Point defects in crystals that contain oxygen compared by change in volume per atom, distance to the site's neighbours and gap between filled and empty levels

With r2SCAN in the unnamed plane-wave code, we calculate the change in volume per atom, distance to the site's neighbours and gap between filled and empty levels of 9 point defects in crystals that contain oxygen and list them below.

```
crystal   crystal structure                      defect  change in volume (%)  mean distance to neighbours (Å)  gap between filled and empty levels (eV)
HfO2               P4_2/nmc                    6.25% Co                  0.54                            1.818                                     0.896
LaAlO3                 R-3c                      25% Pb                 13.95                            2.279                                     0.086
PbO2                 rutile                     12.5% C                  4.66                            2.287                                     0.000
SnO2                   Pbcn  In-doped, cell of 24 atoms                  1.64                            2.154                                     0.000
ZrO2                 P2_1/c  Au-doped, cell of 24 atoms                  0.38                            2.224                                     0.817
MgGa2O4                Imma  Zn-doped, cell of 56 atoms                  0.54                            1.954                                     0.000
MgZnO2                 P3m1  Al-doped, cell of 48 atoms                  0.05                            1.793                                     0.000
TiO2                   Pbcn                      25% Ga                  0.75                            1.980                                     0.443
Sr3As2O8               R-3m  Ge-doped, cell of 26 atoms                  0.35                            1.750                                     0.000
```

Where the distance to the site's neighbours is larger, the change in volume per atom tends to be larger too. Au-doped ZrO2 and TiO2 with 25% Ga break the tendency. The distance to the site's neighbours is larger for Au-doped ZrO2 (2.224 Å, against 1.980 Å), while the change in volume per atom is smaller for Au-doped ZrO2 (0.38 %, against 0.75 %). We find the largest change in volume per atom for LaAlO3 with 25% Pb, at 13.95 %, and the smallest change in volume per atom for Al-doped MgZnO2, at 0.05 %.